Ran 6 crystals of space group P6/mmm that contain platinum in UPET 0.3.1 with PET-OMAD-S. The table lists the resulting formation energy and mean nearest-neighbour distance. Mean atomic mass is not a calculated result. It follows from the formula.

| crystal | formation energy (eV/atom) | mean atomic mass (u) | mean nearest-neighbour distance (Å) |
|---|---|---|---|
| SrGa2Pt3 | −0.86 | 135.4 | 2.67 |
| CaPt5 | −0.49 | 169.2 | 2.73 |
| PtGe2 | 0.21 | 113.4 | 2.68 |
| YPt5 | −0.66 | 177.4 | 2.72 |
| LiPt5 | −0.07 | 163.7 | 2.69 |
| LaPt5 | −0.63 | 185.7 | 2.76 |

Mean nearest-neighbour distance and mean atomic mass tend to rise together here. There are exceptions. Not all pairs follow. For CaPt5, mean nearest-neighbour distance is 2.73 Å and mean atomic mass is 169.2 u. For YPt5, mean nearest-neighbour distance is 2.72 Å and mean atomic mass is 177.4 u. So the larger mean nearest-neighbour distance comes with the lower mean atomic mass here. Mean nearest-neighbour distance runs from 2.67 Å for SrGa2Pt3 up to 2.76 Å for LaPt5.